The following table reports the distance to the site's neighbours and substitution energy of 18 hafnium-doped crystals. All values were computed at the PBEsol level with the unnamed code.

<table>
<tr><th>crystal</th><th>crystal structure</th><th>defect</th><th>mean distance to neighbours (Å)</th><th>substitution energy (eV)</th></tr>
<tr><td>ZrO2</td><td>I4_1/amd</td><td>Hf-doped, cell of 54 atoms</td><td>2.08</td><td>-0.16</td></tr>
<tr><td>In2Si2O7</td><td>C2/m</td><td>Hf-doped, cell of 33 atoms</td><td>2.09</td><td>-3.77</td></tr>
<tr><td>Ca3InO</td><td>Pm-3m</td><td>Hf-doped, cell of 35 atoms</td><td>2.11</td><td>0.69</td></tr>
<tr><td>Zr5Al2C3</td><td>R-3m</td><td>Hf-doped, cell of 30 atoms</td><td>2.25</td><td>-0.03</td></tr>
<tr><td>YZrN2</td><td>R-3m</td><td>Hf-doped, cell of 28 atoms</td><td>2.26</td><td>-0.02</td></tr>
<tr><td>Zr3CN</td><td>R-3</td><td>Hf-doped, cell of 30 atoms</td><td>2.26</td><td>0.01</td></tr>
<tr><td>Zr3TaC4</td><td>Pm-3m</td><td>Hf-doped, cell of 32 atoms</td><td>2.29</td><td>-0.15</td></tr>
<tr><td>FeNi3</td><td>Cu3Au type</td><td>Hf-doped, cell of 32 atoms</td><td>2.56</td><td>-1.10</td></tr>
<tr><td>Ru</td><td>hcp</td><td>Hf-doped, cell of 36 atoms</td><td>2.72</td><td>-0.36</td></tr>
<tr><td>TiCo2</td><td>cubic Laves</td><td>Hf-doped, cell of 24 atoms</td><td>2.79</td><td>-0.17</td></tr>
<tr><td>Ta5W4Mo</td><td>P4/mmm</td><td>Hf-doped, cell of 40 atoms</td><td>2.80</td><td>0.57</td></tr>
<tr><td>TiAl2</td><td>Cmmm</td><td>Hf-doped, cell of 36 atoms</td><td>2.85</td><td>0.09</td></tr>
<tr><td>TiCr2</td><td>cubic Laves</td><td>Hf-doped, cell of 24 atoms</td><td>2.87</td><td>0.13</td></tr>
<tr><td>Nb</td><td>bcc</td><td>Hf-doped, cell of 32 atoms</td><td>2.89</td><td>0.22</td></tr>
<tr><td>YGe3</td><td>Cmcm</td><td>Hf-doped, cell of 32 atoms</td><td>2.92</td><td>0.71</td></tr>
<tr><td>YSi2</td><td>I4_1/amd</td><td>Hf-doped, cell of 30 atoms</td><td>2.98</td><td>1.37</td></tr>
<tr><td>Ta2Si</td><td>I4/mcm</td><td>Hf-doped, cell of 24 atoms</td><td>3.02</td><td>-0.24</td></tr>
<tr><td>InSb</td><td>Cmcm</td><td>Hf-doped, cell of 24 atoms</td><td>3.10</td><td>-0.18</td></tr>
</table>

The substitution energy is highest for Hf-doped YSi2 (1.37 eV) and lowest for Hf-doped In2Si2O7 (-3.77 eV). Within this set, the substitution energy does not vary in any consistent way with the distance to the site's neighbours. The mean substitution energy is -1.09 eV for the 3 crystals that contain indium and 0.06 eV for the rest of the set. For Hf-doped In2Si2O7 and Hf-doped Ca3InO, the distance to the site's neighbours is almost equal (2.09 Å and 2.11 Å), but the substitution energy is -3.77 eV and 0.69 eV, respectively.